The table below lists the formation energy and band gap of 13 crystals that contain oxygen. All values were calculated with PBEsol in Quantum ESPRESSO.

```
crystal     structure  formation energy (eV/atom)  band gap (eV)
Ba3HfSn2O9       Cmmm                       -2.71           2.21
HfTi2O6        I4/mmm                       -3.10           1.26
SrCa3O4          C2/m                       -2.98           3.43
BaSrZrSnO6       Pmmm                       -2.85           3.53
Nb2MnO6      P4_2/mnm                       -2.47           0.35
NaAuRe2O8         I-4                       -1.42           1.20
WMoO6          P6/mmm                       -2.05           0.25
Li2FeO2         P-3m1                       -1.48           0.00
BiO2         fluorite                       -0.92           0.00
Sc4GeO8          C2/m                       -3.12           3.37
ZrSiO4         P2_1/c                       -3.01           2.58
Ta3WO8           P2/m                       -2.48           0.00
Ag3BO3            R32                       -0.85           0.00
```

The formation energy and the band gap tend to move in opposite directions here: a higher formation energy usually comes with a smaller band gap. Compare NaAuRe2O8 with Ta3WO8. Although NaAuRe2O8 has the higher formation energy (-1.42 eV/atom versus -2.48 eV/atom), its band gap of 1.20 eV is larger than the 0.00 eV of Ta3WO8. The same kind of deviation appears when BaSrZrSnO6 is compared with HfTi2O6. The formation energy is higher for BaSrZrSnO6 than for HfTi2O6, at -2.85 eV/atom and -3.10 eV/atom respectively, whereas the band gap is larger for BaSrZrSnO6 than for HfTi2O6, at 3.53 eV against 1.26 eV. HfTi2O6 and Sc4GeO8 have nearly the same formation energy (-3.10 eV/atom and -3.12 eV/atom) but clearly different band gaps: 1.26 eV and 3.37 eV.